# Crystals that contain cadmium compared by band gaps

We take 9 crystals that contain cadmium and compare their band gaps, calculated with revPBE+D3(BJ) using GPAW 26.7.0. The crystal structures were relaxed beforehand with PBE, a different method from the one used here. No calculation is needed for the mean atomic mass, since the formula fixes it.

```
crystal       structure  band gap (eV)  mean atomic mass (u)
CdAuSb     half-Heusler           0.00                   144
MgCdO2               Cm           1.14                    42
CsCdBr3        P6_3/mmc           3.06                    97
MgCdSn2O6            R3           1.59                    47
MgZnCd2O4            Cm           0.64                    47
Zn3CdSe4           Pmm2           1.00                    78
ZnCdO2               Cm           0.15                    52
CaCdAsBr           Pmm2           1.18                    77
MgZnCd2O4            Pm           0.58                    47
```

Knowing the mean atomic mass here tells you little about the band gap. The mean band gap is 0.59 eV for the 4 crystals that contain zinc and 1.39 eV for all the others. Calculated with revPBE+D3(BJ), band gaps are usually smaller than what is measured. Keep in mind that these calculations say nothing about whether each crystal can be made. Some are known only on paper.